Below are the electron affinity, minimum direct gap, mean nearest-neighbour distance and ionisation energy of 9 films with (11-20) faces that contain nitrogen, all calculated with r2SCAN+rVV10 using the unnamed code.

| crystal | crystal structure | film | electron affinity (eV) | minimum direct gap (eV) | mean nearest-neighbour distance (Å) | ionisation energy (eV) |
|---|---|---|---|---|---|---|
| LaY4N5(11-20) | R-3m | 3.5 Å | 1.7 | 1.011 | 2.1685 | 2.716 |
| Y2ScGaN4(11-20) | R3m | 8.2 Å | 2.3 | 1.048 | 2.1386 | 3.250 |
| YScIn2N4(11-20) | – | 7 Å, Y at the surface | 2.8 | 1.492 | 2.1046 | 4.254 |
| ScInN2(11-20) | – | 7 Å, Sc at the surface | 3.1 | 1.779 | 2.0589 | 4.744 |
| Al3GaP2N2(11-20) | P3m1 | 5.2 Å | 4.0 | 1.792 | 2.0236 | 5.625 |
| Al2PN(11-20) | P3m1 | 8.7 Å | 3.7 | 1.502 | 1.9720 | 5.228 |
| ZrZnN2(11-20) | P3m1 | 6.5 Å | 2.1 | 2.620 | 1.9405 | 4.573 |
| ZnMoN2(11-20) | P6_3/mmc | 4.3 Å | 4.2 | 0.451 | 1.8860 | 4.401 |
| MgCN2(11-20) | P6_3/mmc | 4.9 Å | 1.9 | 3.264 | 1.4308 | 5.100 |

At the top of the minimum direct gap range is MgCN2(11-20) with 3.264 eV, and at the bottom is ZnMoN2(11-20) with 0.451 eV. Where the minimum direct gap is larger, the ionisation energy is mostly higher too. ZrZnN2(11-20) does not follow this: its minimum direct gap is larger than that of Al2PN(11-20) (2.620 eV against 1.502 eV), yet its ionisation energy is lower (4.573 eV against 5.228 eV).